The table below lists the distance to the site's neighbours and substitution energy of 12 mercury-doped crystals, which we calculate with PET-OMat-S in UPET.

| crystal | crystal structure | defect | mean distance to neighbours (Å) | substitution energy (eV) |
|---|---|---|---|---|
| NaLiNb2O6 | R3 | Hg-doped, cell of 40 atoms | 2.51 | 4.09 |
| BPS4 | I-4 | Hg-doped, cell of 30 atoms | 2.52 | 1.86 |
| AlInP2 | R3m | Hg-doped, cell of 28 atoms | 2.54 | 1.31 |
| Cu3AsS4 | Pmn2_1 | Hg-doped, cell of 32 atoms | 2.58 | 0.81 |
| Al2Ru | Fddd | Hg-doped, cell of 24 atoms | 2.75 | 2.26 |
| Al3Sb2As | P3m1 | Hg-doped, cell of 24 atoms | 2.75 | 1.14 |
| GaAlSb2 | Cm | Hg-doped, −1.5% biaxial strain in the (11-20) plane, cell of 32 atoms | 2.78 | 0.80 |
| Al6InSb7 | R3m | Hg-doped, cell of 56 atoms | 2.79 | 0.59 |
| AuPd | R-3m | Hg-doped, cell of 32 atoms | 2.88 | -0.04 |
| InPt5As | P4/mmm | Hg-doped, cell of 28 atoms | 2.90 | 1.66 |
| In7Au4Sn | P-43m | Hg-doped, cell of 24 atoms | 2.95 | 0.45 |
| Ag | fcc | Hg-doped, cell of 27 atoms | 2.97 | 0.05 |

- Hg-doped NaLiNb2O6 shows the highest substitution energy in the table, at 4.09 eV, while Hg-doped AuPd has the lowest, at -0.04 eV.
- Most crystals that have a larger distance to the site's neighbours show a lower substitution energy.
- One departure is seen for Hg-doped InPt5As, whose distance to the site's neighbours of 2.90 Å is larger than the 2.58 Å of Hg-doped Cu3AsS4, while its substitution energy of 1.66 eV is higher than the 0.81 eV of Hg-doped Cu3AsS4.

All defects here carry no charge. We take their energies for atoms exchanged with the pure elements.